This table gives the longitudinal speed of sound, elastic constant C11 and elastic constant C12 of 11 crystals that contain gallium. The values are results of calculations with MACE-MPA-0 in MACE. The mean atomic mass in the table was not computed. It is fixed by the chemical formula.

\begin{tabular}{lrrrr}
\hline
crystal & longitudinal speed of sound (km/s) & C11 (GPa) & mean atomic mass (u) & C12 (GPa) \\
\hline
GaFeCo2 (Heusler) & 6.3 & 273.6 & 60.86 & 178 \\
GaIn5SbAs5 (P3m1) & 3.9 & 85.5 & 95.02 & 36 \\
GaCo4Ni3 (P4/mmm) & 5.8 & 276.0 & 60.19 & 172 \\
Ba2NbGaO6 (P4/mmm) & 6.2 & 259.2 & 53.33 & 88 \\
Sr2GaAgO4 (P4/mmm) & 4.9 & 161.9 & 52.10 & 54 \\
Al2Ga3Sb3As2 (R3m) & 4.3 & 94.2 & 77.83 & 35 \\
AlGaIr2 (P4/mmm) & 5.0 & 325.5 & 120.29 & 221 \\
Ga5SbAs4 (R3m) & 4.3 & 100.2 & 77.01 & 36 \\
Ga3In5N8 (P-4) & 5.6 & 177.6 & 55.96 & 106 \\
Ga2InCuO4 (P-6m2) & 5.6 & 217.1 & 47.73 & 88 \\
AlGa3O6 (R3) & 7.8 & 381.3 & 33.21 & 166 \\
\hline
\end{tabular}

The longitudinal speed of sound and the elastic constant C11 tend to rise together. Where the longitudinal speed of sound is higher, the elastic constant C11 is mostly higher too. Not every pair follows this. Ba2NbGaO6 has a longitudinal speed of sound of 6.2 km/s, and AlGaIr2 one of 5.0 km/s. The elastic constant C11 of Ba2NbGaO6 is lower, however, at 259.2 GPa compared with 325.5 GPa.

Of all entries, AlGa3O6 has the highest longitudinal speed of sound (7.8 km/s). At the other end stands GaIn5SbAs5, with 3.9 km/s. We may divide the table into two groups. The 3 crystals that contain antimony have a mean longitudinal speed of sound of 4.2 km/s. The others have one of 5.9 km/s.

Calculations of this kind do not show whether all of these crystals can be made. Some of them exist only on paper.